Listed below are 10 crystals that contain rubidium together with their band gaps. These quantities were computed with PBEsol, and the calculations were run in SIESTA. The mean atomic mass requires no calculation of the crystal, since it is fixed by the chemical formula.

```
crystal,mean atomic mass (u),band gap (eV)
Rb2NaYCl6 (Fm-3m),49.55,5.0
CsRbCa2I6 (P4/mmm),105.99,3.6
RbICl2 (R-3m),70.82,1.8
Rb2Cu2TeSe (P4mm),84.10,0.5
CsRbGe2I6 (P4/mmm),112.50,0.3
Rb2Ag8Te3Se3 (Pmm2),103.35,0.0
RbSrBi (Imm2),127.36,0.0
Rb4NiPtH4 (P4/mmm),59.97,0.0
RbZn2Al2 (I4/mmm),54.04,0.0
Rb2CuPbBr6 (Fm-3m),92.11,0.0
```

No evident connection between the mean atomic mass and the band gap can be discerned in these data. Band gaps calculated with PBEsol are generally smaller than measured values.